Using VASP 6.6.1 at the PBEsol level, we calculated the volume per atom and transverse speed of sound of 17 crystals with the cubic perovskite structure that contain fluorine. The results are tabulated below.

| crystal | volume per atom (Å³) | transverse speed of sound (km/s) |
|---|---|---|
| CsCdF3 | 17.88 | 2.173 |
| KPdF3 | 15.06 | 2.158 |
| CsMgF3 | 14.54 | 2.906 |
| KPbF3 | 21.66 | 1.786 |
| CsSrF3 | 21.36 | 2.219 |
| CsCaF3 | 18.20 | 2.647 |
| RbCaF3 | 17.52 | 2.859 |
| MgAgF3 | 11.93 | 2.759 |
| CsPbF3 | 22.25 | 1.725 |
| RbMnF3 | 14.91 | 2.664 |
| ZnTlF3 | 13.96 | 2.031 |
| RbZnF3 | 13.89 | 2.771 |
| KSnF3 | 20.09 | 1.997 |
| KMnF3 | 14.62 | 2.877 |
| BaNaF3 | 14.71 | 2.592 |
| KCdF3 | 17.00 | 2.338 |
| BaLiF3 | 12.37 | 2.973 |

- As a rule, though not in every case, the transverse speed of sound is lower where the volume per atom is larger.
- The tendency does not hold for RbCaF3 and ZnTlF3. The volume per atom is 17.52 Å³ for RbCaF3 and 13.96 Å³ for ZnTlF3, while the transverse speed of sound is 2.859 km/s and 2.031 km/s respectively, so the transverse speed of sound of RbCaF3 is higher.
- For the 5 entries that contain caesium, the mean volume per atom comes to 18.85 Å³. For all other entries it is 15.64 Å³.